### Calculated effective hole mass, Poisson's ratio and band gap for crystals that contain aluminium

The table below lists effective hole mass, Poisson's ratio and band gap for 9 crystals that contain aluminium. All values were calculated with LDA in Quantum ESPRESSO.

```
crystal   structure  hole mass (mₑ)  Poisson's ratio  band gap (eV)
Al4AsP3       P-43m           0.310            0.275          1.119
Al4AsP3         R3m           0.333            0.274          1.169
Al3AsP2       I-4m2           0.304            0.274          1.326
Al2AsP        I-42d           0.288            0.273          1.331
ScAlO3          R3c           1.077            0.272          4.760
Al3As2P        Imm2           0.269            0.272          1.287
Al4Sb3As      P-43m           0.177            0.271          0.751
Al4As3P       P-43m           0.255            0.271          1.197
Al4SbAs3      P-43m           0.198            0.270          0.645
```

The trend is positive. Crystals whose effective hole mass is larger usually show a higher Poisson's ratio. Compare ScAlO3 and Al3AsP2. Effective hole mass: 1.077 mₑ and 0.304 mₑ. Poisson's ratio: 0.272 and 0.274. So ScAlO3 has the larger effective hole mass but the lower Poisson's ratio. The Poisson's ratio ranges from 0.270 for Al4SbAs3 to 0.275 for Al4AsP3 (P-43m).